## A table of density of states near the Fermi level and density for crystals that contain strontium

Using revPBE in SIESTA, we calculated the density of states near the Fermi level and density of 21 crystals that contain strontium, and the results are listed below. The column for mean atomic mass is taken from the formula of each crystal, not from the calculations.

```
crystal                    mean atomic mass (u)  DOS within 0.2 eV of the Fermi level (states/eV per atom)  density (g/cm³)
Sr3Ca (Cu3Au type)                        75.73                                                      1.095              2.6
SrNiSO (Pmmm)                             48.59                                                      0.729              4.3
SrCoSO (Pmmm)                             48.65                                                      0.738              4.3
Sr2ZnPdSi6 (Cm)                           51.55                                                      0.250              4.4
Sr2VO4 (I4/mmm)                           41.45                                                      0.349              5.0
Sr2ZrNbO6 (P4/mmm)                        45.54                                                      0.232              5.3
SrNbO3 (cubic perovskite)                 45.70                                                      0.254              5.5
SrHfP2 (R-3m)                             82.01                                                      0.132              5.9
Sr2NbRuO6 (I4/m)                          46.52                                                      0.337              5.9
SrTaZnO4 (I4mm)                           56.85                                                      0.324              6.4
SrYCo4C4 (F222)                           46.03                                                      0.723              6.4
BaSrRu2O6 (Imm2)                          52.31                                                      0.403              6.6
SrAg4As2 (R-3m)                           95.56                                                      0.082              7.1
SrYPd4C4 (F222)                           65.03                                                      0.495              7.1
SrZnOsO4 (I4mm)                           58.18                                                      0.426              7.1
SrAg4Sb2 (R-3m)                          108.95                                                      0.129              7.2
Sr2HfMoN4 (C2/m)                          63.21                                                      0.502              7.6
SrRu2PbO6 (Imm2)                          59.30                                                      0.487              7.7
SrAg4Bi2 (R-3m)                          133.87                                                      0.154              8.5
SrYIr4C4 (F222)                           99.34                                                      0.501             11.2
SrYPt4C4 (F222)                          100.49                                                      0.481             11.2
```

No clear pattern connects density of states near the Fermi level with mean atomic mass across the table.